**Formation energy, volume per atom and density of crystals that contain gold**

Listed below are formation energy, volume per atom and density of 11 crystals that contain gold. All values were calculated with PBE using VASP 6.6.1.

```
crystal    structure  formation energy (eV/atom)  volume per atom (Å³)  density (g/cm³)
Ca6AlAu         C2/m                     −0.2038                  33.5            2.876
AlAuAsCl         R3m                     −0.4103                  25.9            5.362
In3Au          Pm-3n                     −0.0024                  24.8            9.063
AgAuSn2        P-3m1                     −0.1010                  23.9            9.399
AuSn2Pb2        Aea2                     −0.0586                  28.4            9.935
NiAuSn2         P3m1                     −0.2245                  20.3           10.063
AgAu2Sb2      I4/mmm                      0.1623                  23.4           10.558
Au6Si2B        P-62m                      0.2554                  17.2           13.371
Au2Pd3          Immm                     −0.0697                  16.3           14.514
AuPd       CsCl type                     −0.0711                  16.7           15.109
CdAu3     Cu3Au type                     −0.1252                  18.6           15.720
```

At the ends of the volume per atom range stand Au2Pd3, with 16.3 Å³, and Ca6AlAu, with 33.5 Å³. Where the volume per atom is larger, the density is mostly lower.

The tendency fails for AuSn2Pb2 and In3Au: volume per atom 28.4 Å³ against 24.8 Å³, density 9.935 g/cm³ against 9.063 g/cm³. The crystal with the larger volume per atom, AuSn2Pb2, has the higher density. The higher density of AuSn2Pb2 compared with In3Au, despite its larger volume per atom, comes from heavier atoms: a mean atomic mass of 170 u against 135 u. Volumes from PBE are usually slightly larger than measured ones, which makes the densities slightly too low.